## Crystals of space group P3m1: volume per atom and minimum direct gap

Calculated volume per atom and minimum direct gap are tabulated for 10 crystals of space group P3m1. Calculations were done with PBE in Quantum ESPRESSO.

| crystal | volume per atom (Å³) | minimum direct gap (eV) |
|---|---|---|
| Cd3Te2Se | 34.16 | 0.221 |
| AlGa5As6 | 23.71 | 0.320 |
| Ga2InAsP2 | 23.67 | 0.378 |
| SiGe2 | 22.53 | 0.553 |
| ZnCd5SeS5 | 25.73 | 0.688 |
| Al2Ga4As3P3 | 22.23 | 0.821 |
| Y3Sc2InN6 | 13.34 | 1.048 |
| ScGaAsN | 18.50 | 1.319 |
| LiAlO2 | 10.23 | 2.025 |
| SrLiLaHf3O9 | 14.23 | 3.669 |

- Cd3Te2Se has the largest volume per atom in the table, at 34.16 Å³. LiAlO2 has the smallest, at 10.23 Å³.
- A tendency is seen: as the minimum direct gap rises, the volume per atom mostly falls.
- Against this trend, the volume per atom of ZnCd5SeS5 (25.73 Å³) is larger than that of Ga2InAsP2 (23.67 Å³), even though the minimum direct gap of ZnCd5SeS5 (0.688 eV) is larger than that of Ga2InAsP2 (0.378 eV).